**Formation energy and mean nearest-neighbour distance, calculated for crystals that contain aluminium**

The table lists the formation energy and mean nearest-neighbour distance of 15 crystals that contain aluminium, calculated with MACE-MPA-0 in MACE 0.3.16.

```
crystal,structure,formation energy (eV/atom),mean nearest-neighbour distance (Å)
TiAl,P4/mmm,-0.415,2.813
LaNbAlPbO6,P4_2/mmc,-2.671,2.113
AlAg4,R-3m,-0.025,2.838
Al6Co5Rh,P4/mmm,-0.680,2.484
ScAl2GaO6,Pmma,-2.876,1.890
LiAl10CuO16,P2/m,-2.918,1.854
BaTiAl2O6,P2_1/m,-2.897,1.873
Ti2AlGa3O9,P-3m1,-2.081,1.938
AlBO3,R-3c,-2.866,1.501
ScAl4Ga2InO12,P1,-2.719,1.858
Sc2AlAuGe2,Pmm2,-0.556,2.664
Ti6AlSnC2,Fm-3m,-0.633,2.266
Ga3AlAs4,P-43m,-0.387,2.478
LaAl4Bi3O12,Im-3m,-2.482,2.063
Ti2Al5Ni,P2,-0.247,2.689
```

Where the mean nearest-neighbour distance is larger, the formation energy is mostly higher too. Compare LaNbAlPbO6 with Ti2AlGa3O9: the mean nearest-neighbour distance is 2.113 Å against 1.938 Å, so larger for LaNbAlPbO6, while the formation energy of LaNbAlPbO6 is lower, -2.671 eV/atom against -2.081 eV/atom. ScAl2GaO6 and ScAl4Ga2InO12 also run against the tendency. The mean nearest-neighbour distance of ScAl2GaO6 is larger (1.890 Å versus 1.858 Å), but its formation energy is lower than that of ScAl4Ga2InO12 (-2.876 eV/atom versus -2.719 eV/atom). Averaged over the 8 crystals that contain oxygen, the formation energy is -2.689 eV/atom. The remaining crystals average -0.420 eV/atom.